The following table holds results for 7 crystals that contain hafnium, namely their effective electron mass and minimum direct gap. These were computed with MS2 in VASP. The crystal structures used here were relaxed beforehand with PBE. The mean atomic mass is taken from the formula of each crystal and does not come from the calculations.

```
crystal     structure  electron mass (mₑ)  minimum direct gap (eV)  mean atomic mass (u)
HfTiPb2O6        Pmm2                 0.3                     2.62                    74
HfGeO4           Cmmm                 0.3                     1.75                    53
HfPbO3           I4/m                 0.4                     2.47                    87
Cs4HfSnI12       R-3m                 0.5                     0.97                   131
BaSrHf2O6        Imm2                 0.6                     4.05                    68
ZrHf3O8         P-4m2                 1.0                     4.62                    63
Hf2SiGeO8         I-4                 1.3                     4.87                    49
```

Across most of the table, the crystals with a larger effective electron mass are also the ones with a larger minimum direct gap. This does not hold for Cs4HfSnI12 and HfTiPb2O6. Although Cs4HfSnI12 has the larger effective electron mass of the two (0.5 mₑ against 0.3 mₑ), its minimum direct gap is smaller, at 0.97 eV against 2.62 eV.